The effective electron mass and volume per atom of 16 crystals of space group Pmm2 were calculated with PBE+D3(BJ), using VASP 6.6.1, and are collected in the table. The mean atomic mass is not a calculated result. It follows from the formula.

| crystal | electron mass (mₑ) | mean atomic mass (u) | volume per atom (Å³) |
|---|---|---|---|
| CdHg3I5Br3 | 0.21 | 132.37 | 37.6 |
| W3MoTe4Se4 | 0.58 | 122.81 | 22.2 |
| CdHg3I2Br6 | 0.23 | 120.62 | 35.2 |
| CdHg3Br8 | 0.26 | 112.78 | 33.2 |
| MgPbI2Br2 | 0.98 | 107.52 | 39.4 |
| ZnCdI2Br2 | 0.26 | 98.57 | 34.1 |
| NaAuICl | 0.24 | 95.58 | 26.5 |
| MgCdI2Br2 | 0.33 | 91.72 | 35.8 |
| LiAuICl | 0.28 | 91.56 | 26.1 |
| LaBiO3 | 0.39 | 79.18 | 18.2 |
| ZrGePb2O6 | 0.70 | 67.42 | 13.8 |
| ZnSn3O4 | 0.48 | 60.69 | 17.4 |
| HfSiGe2O8 | 0.36 | 39.99 | 10.9 |
| Al3InB4N8 | 0.56 | 21.94 | 11.1 |
| GaB3PN3 | 0.55 | 21.89 | 11.8 |
| Al3GaB4N8 | 0.63 | 19.12 | 10.7 |

The volume per atom and the mean atomic mass tend to rise together. MgCdI2Br2 and W3MoTe4Se4 go against this: MgCdI2Br2 has the larger volume per atom (35.8 Å³ against 22.2 Å³), yet its mean atomic mass is lower (91.72 u against 122.81 u). MgPbI2Br2 has the largest volume per atom in the table (39.4 Å³) and Al3GaB4N8 the smallest (10.7 Å³). The 6 crystals that contain bromine have a mean volume per atom of 35.9 Å³. The others average 16.9 Å³.